The following formation energy, density and mean nearest-neighbour distance of 13 crystals of three elements were calculated with Quantum ESPRESSO 7.5 at the PBEsol level. Unlike the other columns, the mean atomic mass follows directly from the formula.

```json
[
  {"crystal": "Al2Cu2Ag (R-3m)", "formation energy (eV/atom)": -0.0451, "density (g/cm³)": 6.83, "mean nearest-neighbour distance (Å)": 2.5837, "mean atomic mass (u)": 58},
  {"crystal": "KIn9Ni2 (P6/mmm)", "formation energy (eV/atom)": -0.1466, "density (g/cm³)": 7.03, "mean nearest-neighbour distance (Å)": 2.7881, "mean atomic mass (u)": 99},
  {"crystal": "BaRu2As2 (I4/mmm)", "formation energy (eV/atom)": -0.6696, "density (g/cm³)": 7.81, "mean nearest-neighbour distance (Å)": 2.6187, "mean atomic mass (u)": 98},
  {"crystal": "VAlSe3 (R32)", "formation energy (eV/atom)": -0.6989, "density (g/cm³)": 5.28, "mean nearest-neighbour distance (Å)": 2.5191, "mean atomic mass (u)": 63},
  {"crystal": "Al4Ni3Rh (Im-3m)", "formation energy (eV/atom)": -0.7294, "density (g/cm³)": 6.59, "mean nearest-neighbour distance (Å)": 2.5113, "mean atomic mass (u)": 48},
  {"crystal": "NaLiS2 (P-6m2)", "formation energy (eV/atom)": -0.8738, "density (g/cm³)": 2.05, "mean nearest-neighbour distance (Å)": 2.4469, "mean atomic mass (u)": 24},
  {"crystal": "TaNbN (P31m)", "formation energy (eV/atom)": -1.0954, "density (g/cm³)": 12.12, "mean nearest-neighbour distance (Å)": 2.1396, "mean atomic mass (u)": 96},
  {"crystal": "LiCuO2 (C2/m)", "formation energy (eV/atom)": -1.1612, "density (g/cm³)": 4.57, "mean nearest-neighbour distance (Å)": 1.8982, "mean atomic mass (u)": 26},
  {"crystal": "K2PtBr4 (P4/mmm)", "formation energy (eV/atom)": -1.2404, "density (g/cm³)": 4.30, "mean nearest-neighbour distance (Å)": 2.6995, "mean atomic mass (u)": 85},
  {"crystal": "Ti2GaN (P6_3/mmc)", "formation energy (eV/atom)": -1.3629, "density (g/cm³)": 5.89, "mean nearest-neighbour distance (Å)": 2.2365, "mean atomic mass (u)": 45},
  {"crystal": "Li2CO3 (P6_3/mcm)", "formation energy (eV/atom)": -1.9246, "density (g/cm³)": 2.54, "mean nearest-neighbour distance (Å)": 1.5716, "mean atomic mass (u)": 12},
  {"crystal": "Ta2Sn2O7 (Fd-3m)", "formation energy (eV/atom)": -2.2835, "density (g/cm³)": 7.92, "mean nearest-neighbour distance (Å)": 2.0743, "mean atomic mass (u)": 65},
  {"crystal": "HfTiO4 (P2/c)", "formation energy (eV/atom)": -3.3713, "density (g/cm³)": 6.37, "mean nearest-neighbour distance (Å)": 1.9448, "mean atomic mass (u)": 48}
]
```

The mean nearest-neighbour distance of KIn9Ni2, 2.7881 Å, is the largest mean nearest-neighbour distance listed, while that of Li2CO3, 1.5716 Å, is the smallest mean nearest-neighbour distance. The formation energy tends to follow the mean nearest-neighbour distance: a larger mean nearest-neighbour distance usually comes with a higher formation energy. Compare K2PtBr4 with Al4Ni3Rh: the mean nearest-neighbour distance is 2.6995 Å against 2.5113 Å, while the formation energy is -1.2404 eV/atom against -0.7294 eV/atom, so the formation energy of K2PtBr4 is lower despite its larger mean nearest-neighbour distance.